Here are 11 crystals that contain tungsten, each with its transverse speed of sound, density, Poisson's ratio and longitudinal speed of sound as calculated by PET-OMat-S. The calculations were run in UPET.

| crystal | transverse speed of sound (km/s) | density (g/cm³) | Poisson's ratio | longitudinal speed of sound (km/s) |
|---|---|---|---|---|
| Zr2TaWN2 (P4mm) | 2.3 | 10.82 | 0.320 | 4.41 |
| CrFe10W (Cm) | 3.1 | 10.01 | 0.210 | 5.08 |
| V2CrWN2 (P4mm) | 3.7 | 9.62 | 0.300 | 6.86 |
| Cr7W (P2/m) | 3.6 | 9.27 | 0.263 | 6.32 |
| TaNb2WP4 (Amm2) | 3.8 | 8.93 | 0.232 | 6.42 |
| NbW3Si8 (Immm) | 4.2 | 8.62 | 0.202 | 6.88 |
| WMo2Si6 (C222) | 4.2 | 7.41 | 0.233 | 7.15 |
| WSn3O8 (Immm) | 3.3 | 7.36 | 0.311 | 6.28 |
| HfAg2WO6 (C2) | 1.5 | 6.63 | 0.378 | 3.47 |
| K2TiWO6 (P4/mmm) | 4.5 | 5.35 | 0.218 | 7.45 |
| WSiGe2O8 (C2) | 2.1 | 3.87 | -0.026 | 2.93 |

- The highest density belongs to Zr2TaWN2 (10.82 g/cm³), while WSiGe2O8 has the lowest (3.87 g/cm³).
- Knowing the density of a crystal here tells us little about its Poisson's ratio.
- On average, the density is 5.80 g/cm³ for the 4 crystals that contain oxygen and 9.24 g/cm³ for the remaining ones.